### Minimum optical phonon frequency, density and maximum zone-centre phonon frequency without LO shift across crystals of space group P6_3mc

For 16 crystals of space group P6_3mc, the table gives minimum optical phonon frequency, density and maximum zone-centre phonon frequency without LO shift. Everything in it was computed with MACE-MPA-0+D3(BJ) in MACE. The mean atomic mass doesn't come out of the calculations at all. It is fixed by the formula.

| crystal | min. optical phonon at Γ (cm⁻¹) | density (g/cm³) | max. phonon at Γ, no LO shift (cm⁻¹) | mean atomic mass (u) |
|---|---|---|---|---|
| WTeSe | 20 | 9.639 | 265 | 130 |
| ZnHgSe2 | 18 | 6.777 | 222 | 106 |
| BiTeCl | 24 | 6.317 | 215 | 124 |
| YInCO | 48 | 5.976 | 452 | 58 |
| NbGaC2 | 63 | 5.848 | 486 | 47 |
| YGaCO | 68 | 5.782 | 499 | 47 |
| In2TeSe | 14 | 5.535 | 205 | 109 |
| In3AsP2 | 29 | 4.977 | 334 | 80 |
| In2SeS | 24 | 4.913 | 276 | 85 |
| YScCO | 61 | 4.401 | 561 | 40 |
| MgZnSe2 | 33 | 4.197 | 328 | 62 |
| MgTe | 27 | 3.833 | 265 | 76 |
| MgO | 113 | 2.820 | 630 | 20 |
| SnSiO4 | −141 | 2.563 | 1097 | 35 |
| MgS | 60 | 2.091 | 413 | 28 |
| TiSiO4 | −82 | 1.872 | 1076 | 23 |

The density ranges from 1.872 g/cm³ for TiSiO4 up to 9.639 g/cm³ for WTeSe. Going up in mean atomic mass, the density mostly goes up as well: a higher mean atomic mass tends to come with a higher density. In2SeS doesn't fit that tendency. Its mean atomic mass is higher than that of YInCO (85 u against 58 u), yet its density is lower (4.913 g/cm³ against 5.976 g/cm³). The explanation for In2SeS being less dense than YInCO, despite its heavier atoms, is space. Each atom in In2SeS takes up 28.8 Å³, compared with 16.1 Å³ in YInCO, and density is mean atomic mass over volume per atom. Taking the 4 crystals that contain magnesium as one group, their mean density is 3.235 g/cm³, while the other crystals average 5.383 g/cm³. One thing to keep in mind with these phonon frequencies: the negative ones stand for imaginary frequencies, which point to the structure being unstable in this form.